## Calculated formation energy and minimum direct gap of crystals of three elements

For 11 crystals of three elements, the formation energy and minimum direct gap were calculated with vdW-DF-C09, using SIESTA, and the results are collected in the table.

| crystal | formation energy (eV/atom) | minimum direct gap (eV) |
|---|---|---|
| In6AsP5 (P3m1) | -0.163 | 0.3 |
| Cd4HgTe5 (Cm) | -0.194 | 0.5 |
| Li2SnTe3 (Imm2) | -0.527 | 0.5 |
| LiH2N (Pccn) | -0.655 | 3.0 |
| Cd4HgS5 (Cm) | -0.726 | 0.8 |
| Ca3SbAs (Pm-3m) | -0.989 | 0.5 |
| MgSiN2 (R3m) | -1.129 | 1.4 |
| In2MoO6 (P-31m) | -1.794 | 2.0 |
| Sr2SnO4 (I4/mmm) | -2.648 | 2.8 |
| TaNbO5 (Pm) | -2.916 | 2.3 |
| SrPbF4 (P4/nmm) | -3.259 | 4.1 |

The formation energy spans from -3.259 eV/atom for SrPbF4 to -0.163 eV/atom for In6AsP5. In most pairs of crystals, the one with the larger minimum direct gap has the lower formation energy. The tendency does not hold for LiH2N compared with MgSiN2. With 3.0 eV its minimum direct gap is larger than the 1.4 eV of MgSiN2, while its formation energy of -0.655 eV/atom is higher than -1.129 eV/atom. Splitting the table into the 3 crystals that contain oxygen and the rest gives mean formation energy values of -2.453 eV/atom and -0.955 eV/atom.